## Computed density and band gap for crystals that contain caesium

The values in this table come from PBEsol calculations in GPAW and cover the density and band gap of 11 crystals that contain caesium.

```
crystal     structure  density (g/cm³)  band gap (eV)
CsKNa2         P4/mmm              1.5           0.00
CsSnBrCl2      P4/mmm              3.8           0.24
CsPbI3         P4/mbm              5.1           1.27
Cs4Hg2Te3S         Pm              5.1           1.74
Cs3TeH          Pm-3m              4.5           2.14
Cs2AlInCl6      Fm-3m              3.5           2.58
CsPbBrCl2      Pmn2_1              4.8           2.96
CsPbCl3          Pnma              4.6           3.13
Cs3I2Br          Cmmm              4.7           3.79
Cs5Br4Cl         I4/m              3.7           4.38
CsHClF           Ima2              3.2           5.17
```

The 3 crystals that contain lead have a mean density of 4.8 g/cm³, the others a mean of 3.8 g/cm³. In this table, the density and the band gap show no clear relation.